### The density of states near the Fermi level and work function of films with (111) faces

The table below lists the density of states near the Fermi level and work function of 15 films with (111) faces, as calculated with LDA in GPAW 26.7.0. The geometries were not relaxed with the method used here but beforehand with PBE.

<table>
<tr><th>crystal</th><th>crystal structure</th><th>film</th><th>DOS within 0.2 eV of the Fermi level (states/eV per atom)</th><th>work function (eV)</th></tr>
<tr><td>CoPd(111)</td><td>–</td><td>8 Å, Pd at the surface</td><td>0.94</td><td>5.466</td></tr>
<tr><td>Co(111)</td><td>fcc</td><td>4.1 Å</td><td>0.83</td><td>5.335</td></tr>
<tr><td>CoNi(111)</td><td>–</td><td>8 Å, Ni at the surface</td><td>1.45</td><td>5.315</td></tr>
<tr><td>ScPt3(111)</td><td>–</td><td>9 Å, Sc at the surface</td><td>0.97</td><td>5.222</td></tr>
<tr><td>CoSi2(111)</td><td>fluorite</td><td>12.4 Å</td><td>0.53</td><td>5.199</td></tr>
<tr><td>Cu3Pd(111)</td><td>Cu3Au type</td><td>8.6 Å</td><td>0.31</td><td>5.126</td></tr>
<tr><td>AuW3(111)</td><td>–</td><td>7 Å, Au at the surface</td><td>0.91</td><td>5.118</td></tr>
<tr><td>Au(111)</td><td>bcc</td><td>8.6 Å</td><td>0.35</td><td>5.091</td></tr>
<tr><td>Ag(111)</td><td>fcc</td><td>21.5 Å</td><td>0.29</td><td>4.815</td></tr>
<tr><td>InAg3(111)</td><td>–</td><td>10 Å, Ag at the surface</td><td>0.42</td><td>4.713</td></tr>
<tr><td>Tl2WCl6(111)</td><td>Fm-3m</td><td>5.8 Å</td><td>1.23</td><td>4.677</td></tr>
<tr><td>FeW3(111)</td><td>–</td><td>7 Å, Fe at the surface</td><td>1.09</td><td>4.671</td></tr>
<tr><td>W(111)</td><td>–</td><td>7 Å, W at the surface</td><td>0.95</td><td>4.559</td></tr>
<tr><td>In2Au(111)</td><td>antifluorite</td><td>15.5 Å</td><td>0.40</td><td>4.221</td></tr>
<tr><td>Li3In2Ag3(111)</td><td>–</td><td>10 Å, Li at the surface</td><td>0.58</td><td>3.730</td></tr>
</table>

The density of states near the Fermi level and the work function of these crystals do not appear to be related in any clear way. Looking down the column for density of states near the Fermi level, we find the highest value for CoNi(111) (1.45 states/eV per atom) and the lowest for Ag(111) (0.29 states/eV per atom).